The density, formation energy and volume per atom of crystals that contain cobalt

The following table holds results for 18 crystals that contain cobalt, namely their density, formation energy and volume per atom. These were computed with PBE in the unnamed plane-wave code. The mean atomic mass follows from the formula of each crystal, so it is known before any calculation is run. Calculations with PBE generally give slightly larger volumes than measurements, and the densities are correspondingly slightly too low.

```json
[
  {"crystal": "Al6Co", "structure": "C2/m", "density (g/cm³)": 3.52, "mean atomic mass (u)": 31.55, "formation energy (eV/atom)": -0.119, "volume per atom (Å³)": 14.89},
  {"crystal": "CoP2", "structure": "P2_1/c", "density (g/cm³)": 5.11, "mean atomic mass (u)": 40.29, "formation energy (eV/atom)": -0.570, "volume per atom (Å³)": 13.09},
  {"crystal": "CdCo2O4", "structure": "Pmmn", "density (g/cm³)": 6.36, "mean atomic mass (u)": 42.04, "formation energy (eV/atom)": -1.018, "volume per atom (Å³)": 10.98},
  {"crystal": "Co3NiSi3Ge", "structure": "R3", "density (g/cm³)": 7.15, "mean atomic mass (u)": 49.05, "formation energy (eV/atom)": -0.451, "volume per atom (Å³)": 11.40},
  {"crystal": "ZrTiV2Co4Si4", "structure": "Pm", "density (g/cm³)": 6.27, "mean atomic mass (u)": 49.09, "formation energy (eV/atom)": -0.694, "volume per atom (Å³)": 12.99},
  {"crystal": "CoSb2O4", "structure": "P4_2/mbc", "density (g/cm³)": 5.49, "mean atomic mass (u)": 52.35, "formation energy (eV/atom)": -1.084, "volume per atom (Å³)": 15.85},
  {"crystal": "Mn3Fe7Co4", "structure": "P4/mmm", "density (g/cm³)": 8.23, "mean atomic mass (u)": 56.53, "formation energy (eV/atom)": 0.014, "volume per atom (Å³)": 11.41},
  {"crystal": "CoCu", "structure": "C2/m", "density (g/cm³)": 8.89, "mean atomic mass (u)": 61.24, "formation energy (eV/atom)": 0.133, "volume per atom (Å³)": 11.44},
  {"crystal": "TaNbAl4Co6", "structure": "Pmm2", "density (g/cm³)": 7.96, "mean atomic mass (u)": 61.28, "formation energy (eV/atom)": -0.425, "volume per atom (Å³)": 12.79},
  {"crystal": "ZrCo6Ge6", "structure": "P6/mmm", "density (g/cm³)": 8.46, "mean atomic mass (u)": 67.74, "formation energy (eV/atom)": -0.322, "volume per atom (Å³)": 13.29},
  {"crystal": "CoNi2Ru", "structure": "C2/m", "density (g/cm³)": 9.83, "mean atomic mass (u)": 69.35, "formation energy (eV/atom)": 0.121, "volume per atom (Å³)": 11.72},
  {"crystal": "Co4NiRh2", "structure": "Imm2", "density (g/cm³)": 9.91, "mean atomic mass (u)": 71.46, "formation energy (eV/atom)": 0.051, "volume per atom (Å³)": 11.98},
  {"crystal": "FeCo3Ni3Pt", "structure": "P-4m2", "density (g/cm³)": 10.73, "mean atomic mass (u)": 75.48, "formation energy (eV/atom)": -0.044, "volume per atom (Å³)": 11.68},
  {"crystal": "MnFe2Co7Pt2", "structure": "Pmm2", "density (g/cm³)": 11.04, "mean atomic mass (u)": 80.78, "formation energy (eV/atom)": -0.053, "volume per atom (Å³)": 12.16},
  {"crystal": "Cd4Co3", "structure": "C2/m", "density (g/cm³)": 8.69, "mean atomic mass (u)": 89.49, "formation energy (eV/atom)": 0.288, "volume per atom (Å³)": 17.10},
  {"crystal": "Co3Au", "structure": "Cu3Au type", "density (g/cm³)": 12.19, "mean atomic mass (u)": 93.44, "formation energy (eV/atom)": 0.165, "volume per atom (Å³)": 12.73},
  {"crystal": "CoNiW2", "structure": "Pmmm", "density (g/cm³)": 15.18, "mean atomic mass (u)": 121.33, "formation energy (eV/atom)": 0.043, "volume per atom (Å³)": 13.27},
  {"crystal": "Fe2Co2Au3Pt", "structure": "P4mm", "density (g/cm³)": 14.41, "mean atomic mass (u)": 126.94, "formation energy (eV/atom)": 0.027, "volume per atom (Å³)": 14.63}
]
```

At 17.10 Å³, the volume per atom of Cd4Co3 is the largest in this set, while CdCo2O4 has the smallest volume per atom, 10.98 Å³. In this table, the volume per atom and the mean atomic mass show no clear relation to each other.